Quantum ESPRESSO was used to calculate the lattice parameter a and refractive index of 6 crystals of space group P4/nmm with LDA, and the results were entered in the table.

| crystal | a (Å) | long-wavelength refractive index |
|---|---|---|
| KMgSb | 4.697 | 2.796 |
| BaHI | 4.622 | 2.238 |
| LaClO | 4.038 | 2.130 |
| YClO | 3.826 | 2.123 |
| CaClF | 3.780 | 1.804 |
| LiHO | 3.428 | 1.572 |

No crystal in the table exceeded KMgSb in refractive index, which came to 2.796, and none fell below LiHO, at 1.572. The ranking by lattice parameter a matched the ranking by refractive index without a single exception.